Crystals that contain palladium: calculated band gaps

For 12 crystals that contain palladium, the band gaps given in the table were obtained from G0W0@PBE calculations performed with VASP 6.6.1. The crystal structures used in these calculations had previously been relaxed at the PBEsol level. The mean atomic mass given in the table follows from the composition alone and does not depend on the calculations.

| crystal | mean atomic mass (u) | band gap (eV) |
|---|---|---|
| HfPdPb (half-Heusler) | 164.0 | 0.6 |
| HfPdSn (half-Heusler) | 134.5 | 0.7 |
| Cs2PdI6 (I4/mmm) | 126.0 | 0.7 |
| ZrHfPd2Sn2 (P-4m2) | 120.0 | 0.7 |
| HfPdGe (half-Heusler) | 119.2 | 0.9 |
| ZrTiPd2Sn2 (P-4m2) | 98.2 | 0.6 |
| Cs2PdBr6 (Fm-3m) | 94.6 | 2.4 |
| ScPdSb (half-Heusler) | 91.0 | 0.5 |
| ZrPdGe (half-Heusler) | 90.1 | 0.9 |
| K2PdSe2 (Immm) | 68.5 | 2.0 |
| K2PdCl4 (P4/mmm) | 46.6 | 4.0 |
| K2PdH4 (I4/mmm) | 26.9 | 4.6 |

The band gap is largest for K2PdH4 (4.6 eV) and smallest for ScPdSb (0.5 eV). In general, a higher mean atomic mass goes along with a smaller band gap in this set.

This trend does not hold for every pair, however. Of HfPdSn and ScPdSb, HfPdSn has the higher mean atomic mass (134.5 u against 91.0 u), yet its band gap (0.7 eV) is larger than that of ScPdSb (0.5 eV). An additional exception appears for Cs2PdI6 and ZrTiPd2Sn2, where the higher mean atomic mass belongs to Cs2PdI6 (126.0 u, as opposed to 98.2 u) even though the band gap of Cs2PdI6 is larger (0.7 eV compared with 0.6 eV). Averaged over the 3 crystals that contain potassium, the band gap is 3.5 eV, compared with 0.9 eV for the others.